This page collects the calculated band gaps of 12 crystals of four elements, obtained with evGW0@r2SCAN in VASP 6.6.1. All crystal structures had been relaxed with another method, PBEsol, before these runs. Unlike the other columns, the mean atomic mass is taken from the formula.

```
crystal	structure	mean atomic mass (u)	band gap (eV)
Li4Mg4Bi3As	P-43m	69	1.388
Cs2AgAsCl6	Fm-3m	66	2.416
Ba3ZrTi2O9	P-3m1	50	4.052
SrMnWO6	P312	47	4.083
Li4Mg4BiAs3	P-43m	47	1.439
ZrWMoO8	Cm	45	4.946
Al2GaInN4	P3m1	37	2.518
MgZnGeO4	Imma	32	4.795
Ca3ZrTi2O9	P-3m1	30	4.458
Mg3ZnGe2O8	R-3m	29	5.420
Li8GeSnO8	Amm2	21	6.241
KNa3H4S4	P1	20	5.970
```

On the whole, the mean atomic mass is lower where the band gap is larger. SrMnWO6 and Al2GaInN4 are an exception. With 4.083 eV against 2.518 eV, SrMnWO6 has the larger band gap, yet its mean atomic mass of 47 u is higher than the 37 u of Al2GaInN4.